Here 21 crystals of space group I4/mcm are listed with density of states near the Fermi level and Drude plasma energy. These values were calculated in VASP with PBEsol. The mean atomic mass comes straight from the formula. It is not an output of the calculations.

\begin{tabular}{lrrr}
\hline
crystal & DOS within 0.2 eV of the Fermi level (states/eV per atom) & mean atomic mass (u) & Drude plasma energy (eV) \\
\hline
Sc2Co & 1.22 & 49.62 & 3.10 \\
VSb2 & 0.83 & 98.15 & 3.22 \\
Ta2Si & 0.56 & 129.99 & 3.37 \\
Zr2Ni & 1.03 & 80.38 & 3.45 \\
Zr2Ir & 1.18 & 124.89 & 3.56 \\
Hf2Si & 0.42 & 128.35 & 3.63 \\
Hf2Al & 1.01 & 127.99 & 3.66 \\
Hf2Ge & 0.39 & 143.20 & 3.82 \\
CuIr2 & 1.41 & 149.33 & 3.97 \\
Ta2Ni & 0.99 & 140.20 & 3.98 \\
Zr2Ga & 0.93 & 84.06 & 4.00 \\
CoMo2 & 1.06 & 83.61 & 4.21 \\
TaSb2 & 0.61 & 141.49 & 4.34 \\
Ta2Be & 0.70 & 123.64 & 4.37 \\
Ta2B & 0.47 & 124.24 & 4.64 \\
Na2Zn & 0.38 & 37.12 & 5.29 \\
Na2Li & 0.49 & 17.64 & 5.51 \\
Na2Au & 0.31 & 80.98 & 5.89 \\
In2Ag & 0.40 & 112.50 & 8.16 \\
Al2Cu & 0.34 & 39.17 & 8.80 \\
In2Cu & 0.37 & 97.73 & 8.98 \\
\hline
\end{tabular}

In this set, In2Cu has the highest Drude plasma energy: 8.98 eV. Sc2Co lies at the other end, with 3.10 eV. A rough rule holds in this set. A higher density of states near the Fermi level tends to come with a lower Drude plasma energy. Treat it as a tendency only. Here is a case that breaks the rule. CoMo2 has a density of states near the Fermi level of 1.06 states/eV per atom, Ta2Si one of 0.56 states/eV per atom. So the density of states near the Fermi level is higher for CoMo2. Its Drude plasma energy is 4.21 eV, though, and that is higher than 3.37 eV for Ta2Si. Another exception is CuIr2 compared with VSb2. The density of states near the Fermi level of CuIr2 is higher (1.41 states/eV per atom vs. 0.83 states/eV per atom). Its Drude plasma energy, however, is higher (3.97 eV vs. 3.22 eV).